The maximum shift of a host atom, defect formation energy and outward shift of the neighbours of 9 strontium vacancies were calculated with PBEsol, using VASP 6.6.1, and are collected in the table.

| crystal | crystal structure | defect | max. shift of a host atom (Å) | defect formation energy (eV) | mean outward shift of neighbours (Å) |
|---|---|---|---|---|---|
| SrAu2O4 | I4_1/a | Sr vacancy, cell of 27 atoms | 0.1 | 9.124 | 0.10 |
| SrTiO3 | I4/mcm | Sr vacancy, cell of 39 atoms | 0.2 | 8.751 | 0.08 |
| SrPd3O4 | Pm-3n | Sr vacancy, cell of 31 atoms | 0.1 | 6.825 | 0.02 |
| Sr2SnS4 | Ama2 | Sr vacancy (7-fold site), cell of 27 atoms | 1.5 | 6.039 | 0.02 |
| SrAl2Si2 | P-3m1 | Sr vacancy, cell of 29 atoms | 0.0 | 3.581 | -0.05 |
| SrCuP | P6_3/mmc | Sr vacancy, cell of 23 atoms | 0.1 | 3.475 | -0.02 |
| SrZn2Sb2 | P-3m1 | Sr vacancy, cell of 29 atoms | 0.1 | 3.296 | -0.11 |
| SrSi2 | Pnma | Sr vacancy (9-fold site), cell of 23 atoms | 0.2 | 3.147 | -0.03 |
| SrAg2 | Imma | Sr vacancy, cell of 23 atoms | 0.1 | 2.509 | -0.03 |

The data show a tendency for the defect formation energy to be higher in crystals whose outward shift of the neighbours is larger. The tendency does not hold for the Sr vacancy in SrAg2 relative to the Sr vacancy in SrZn2Sb2: with -0.03 Å against -0.11 Å, the Sr vacancy in SrAg2 has the larger outward shift of the neighbours, but its defect formation energy of 2.509 eV is lower than that of the Sr vacancy in SrZn2Sb2, 3.296 eV. All defects are taken as neutral. Their energies are given for atoms exchanged with the pure elements.